Computed surface energy, density of states near the Fermi level and mean nearest-neighbour distance for films with (11-20) faces

The following table holds calculated surface energy, density of states near the Fermi level and mean nearest-neighbour distance for 9 films with (11-20) faces. Quantum ESPRESSO 7.5 was used with PBEsol for all of them.

| crystal | crystal structure | film | surface energy (J/m²) | DOS within 0.2 eV of the Fermi level (states/eV per atom) | mean nearest-neighbour distance (Å) |
|---|---|---|---|---|---|
| Ba2N(11-20) | R-3m | 9.8 Å | 0.34 | 0.449 | 2.521 |
| CrPtTe2(11-20) | P-3m1 | 8.4 Å | 0.55 | 0.723 | 2.674 |
| CuAuSn2(11-20) | P-3m1 | 4.2 Å | 0.83 | 0.488 | 2.601 |
| CoAgSi4(11-20) | R-3m | 3.8 Å | 1.30 | 0.592 | 2.270 |
| HfAs(11-20) | P6_3/mmc | 5.6 Å | 1.69 | 0.443 | 2.563 |
| FePd(11-20) | R-3m | 8.0 Å | 2.02 | 0.844 | 2.532 |
| TaNbC2(11-20) | P-6m2 | 5.5 Å | 2.31 | 0.262 | 2.071 |
| NbVN2(11-20) | P-6m2 | 8.5 Å | 3.14 | 0.378 | 2.028 |
| Nb2C(11-20) | CdI2 type | 6.2 Å | 3.36 | 0.854 | 2.098 |

The mean nearest-neighbour distance ranges from 2.028 Å for NbVN2(11-20) to 2.674 Å for CrPtTe2(11-20). The mean nearest-neighbour distance and the surface energy tend to move in opposite directions. There may be exceptions.

An exception is CuAuSn2(11-20). Its mean nearest-neighbour distance of 2.601 Å is larger than the 2.521 Å of Ba2N(11-20). Its surface energy of 0.83 J/m² is higher than the 0.34 J/m² of Ba2N(11-20). FePd(11-20) and CoAgSi4(11-20) also depart from the tendency: FePd(11-20) has the larger mean nearest-neighbour distance (2.532 Å against 2.270 Å), yet its surface energy is higher (2.02 J/m² against 1.30 J/m²).